# Point defects in crystals that contain silicon: maximum shift of a host atom and outward shift of the neighbours

I calculated the maximum shift of a host atom and outward shift of the neighbours of 7 point defects in crystals that contain silicon with PBE in VASP, and the table below lists the results.

```
crystal    crystal structure                                                      defect  max. shift of a host atom (Å)  mean outward shift of neighbours (Å)
ZrTiSi4                 F222  Si vacancy (next to 9 Si, 3 Ti and 2 Zr), cell of 35 atoms                           0.93                                 -0.06
Si2GeC                  P3m1           C-on-Si antisite (next to 4 Ge), cell of 32 atoms                           0.34                                 -0.25
Si                      C2/m                  Si vacancy (site 2 of 4), cell of 47 atoms                           0.28                                 -0.02
CoNi3Si8                Pmmm          Co-on-Si antisite (next to 4 Ni), cell of 24 atoms                           0.25                                  0.16
Si2SnC3                 P3m1                                Sn vacancy, cell of 23 atoms                           0.18                                  0.04
ScTaSi2O8              I-4m2                         Sc-on-Ta antisite, cell of 48 atoms                           0.14                                  0.10
W4Si7Ge                 Amm2          Ge-on-W antisite (next to 10 Si), cell of 24 atoms                           0.07                                  0.05
```

The maximum shift of a host atom and the outward shift of the neighbours tend to move in opposite directions in this table, although a few rows break the pattern. I note the Co-on-Si antisite in CoNi3Si8 as an exception. Against the Ge-on-W antisite in W4Si7Ge, it has the larger maximum shift of a host atom (0.25 Å against 0.07 Å), while its outward shift of the neighbours is larger (0.16 Å against 0.05 Å). Of all rows, the Si vacancy in ZrTiSi4 shows the largest maximum shift of a host atom, at 0.93 Å. The smallest maximum shift of a host atom belongs to the Ge-on-W antisite in W4Si7Ge, at 0.07 Å.